### Survey of band gap and formation energy across crystals that contain oxygen

The table below lists the band gap and formation energy of 13 crystals that contain oxygen, calculated with r2SCAN in GPAW. Unlike the other columns, the mean atomic mass is not a result of the calculations but is obtained from the formula of each crystal.

| crystal | structure | mean atomic mass (u) | band gap (eV) | formation energy (eV/atom) |
|---|---|---|---|---|
| HfTi3O8 | C222 | 38 | 2.701 | −3.401 |
| TaO2 | rutile | 71 | 0.000 | −2.799 |
| TaIrO4 | Pmmm | 73 | 0.000 | −1.943 |
| PbTiO3 | P4mm | 61 | 2.111 | −2.529 |
| ZnO | P6_3mc | 41 | 1.173 | −1.628 |
| Si3GeO8 | P2 | 24 | 5.127 | −2.491 |
| Mg2Si2GeO8 | C2/m | 23 | 4.209 | −2.627 |
| HfO2 | Fd-3m | 70 | 5.172 | −3.375 |
| TiSiO4 | Pmmm | 23 | 1.671 | −2.942 |
| YTi2CuO6 | Pmn2_1 | 34 | 0.768 | −2.988 |
| NbO2 | I4_1/amd | 42 | 0.000 | −2.745 |
| CaCo2O4 | Cmcm | 32 | 0.695 | −1.753 |
| BaWMoPbO8 | I-4 | 63 | 3.907 | −2.426 |

The formation energy ranges from −3.401 eV/atom for HfTi3O8 to −1.628 eV/atom for ZnO. The data do not indicate a systematic dependence of the band gap on the formation energy. Although HfTi3O8 and HfO2 are close in formation energy, at −3.401 eV/atom and −3.375 eV/atom, their band gap differs markedly, being 2.701 eV and 5.172 eV respectively.